# Crystals of three elements: calculated formation energy and volume per atom

We calculated the formation energy and volume per atom of 10 crystals of three elements with PBEsol in SIESTA 5.4.2. The results are collected in the table below.

\begin{tabular}{lrrr}
\hline
crystal & structure & formation energy (eV/atom) & volume per atom (Å³) \\
\hline
Ge3SnPb4 & Pmm2 & 0.2370 & 33.7 \\
Cd2TeSe & R-3m & -0.3577 & 24.8 \\
CoCuS2 & R-3m & -0.3343 & 15.6 \\
Si2Ge3Sn5 & Cm & 0.0787 & 28.3 \\
Ga4AgAu & Pmn2\_1 & -0.0569 & 17.8 \\
InAuSn & Cm & -0.1505 & 24.1 \\
B4P3N & P-43m & -0.4139 & 10.2 \\
CoNiAs2 & Pnnm & -0.2385 & 13.7 \\
ScPt3B & Pm-3m & -0.6529 & 14.9 \\
Mg3Zn3N4 & P2/m & -0.5391 & 12.0 \\
\hline
\end{tabular}

Ge3SnPb4 has the largest volume per atom, 33.7 Å³. B4P3N has the smallest, 10.2 Å³. The table shows a tendency for the volume per atom to increase with the formation energy. Some crystals do not fit this tendency.

Compare Ga4AgAu and Cd2TeSe. Ga4AgAu has the higher formation energy, −0.0569 eV/atom against −0.3577 eV/atom. Its volume per atom, however, is smaller: 17.8 Å³ against 24.8 Å³. The mean volume per atom is 28.7 Å³ for the 3 crystals that contain tin and 15.6 Å³ for the crystals that do not.